For 13 crystals that contain oxygen, the volume per atom and band gap were obtained from PBE calculations carried out in VASP 6.6.1, and the results are compiled below.

| crystal | volume per atom (Å³) | band gap (eV) |
|---|---|---|
| HfMoO4F2 (Pmmm) | 15.82 | 0.00 |
| TaO2F (P4_2/mmc) | 15.38 | 2.06 |
| ZrTiGe2O6 (P4mm) | 13.86 | 1.69 |
| Ta2PbAs2O9 (I4/mmm) | 12.96 | 1.82 |
| BiNO4 (I4_1/amd) | 12.54 | 2.53 |
| Ti3N2O3 (Cmc2_1) | 11.73 | 1.78 |
| YGaO3 (I4/mcm) | 11.28 | 3.58 |
| LaAl2BiO6 (R3) | 11.21 | 3.19 |
| HfTi3O8 (P2) | 10.98 | 2.67 |
| RhRuO4 (P2_1/c) | 10.65 | 0.00 |
| GdAl2GaO6 (R3) | 10.43 | 3.49 |
| Mg8ZnCdO10 (P2/m) | 10.07 | 2.70 |
| Li8NbO6 (R-3) | 8.84 | 0.00 |

The band gaps are not ordered in any evident manner by the volumes per atom.

Calculated with PBE, band gaps typically fall below the measured values.